Crystals with the rock-salt structure and their lattice parameter a, longitudinal speed of sound and elastic constant C44

This table holds the lattice parameter a, longitudinal speed of sound and elastic constant C44 of 12 crystals with the rock-salt structure. The numbers come from PET-MAD-S 1.6 calculations run in UPET 0.3.1.

```
crystal   a (Å)  longitudinal speed of sound (km/s)  C44 (GPa)
GaSb     5.7395                                 3.5       9.88
NaBr     5.9496                                 3.5      10.94
GaAs     5.3242                                 4.5      23.49
ZnTe     5.7324                                 3.8      29.22
LaS      5.8943                                 5.2      29.48
SnP      5.5500                                 4.7      31.48
LaAs     6.1532                                 4.5      32.45
LaO      5.1495                                 5.1      49.06
MgS      5.2072                                 7.7      56.82
YN       4.9072                                 7.3     120.84
SnC      4.7450                                 6.1     136.67
ScN      4.4783                                10.0     174.65
```

Compare the longitudinal speed of sound and elastic constant C44 columns. Mostly, where the longitudinal speed of sound is higher, the elastic constant C44 is higher too. Not all crystals follow it. LaS has a higher longitudinal speed of sound than LaAs, 5.2 km/s versus 4.5 km/s. Its elastic constant C44, however, is lower: 29.48 GPa versus 32.45 GPa.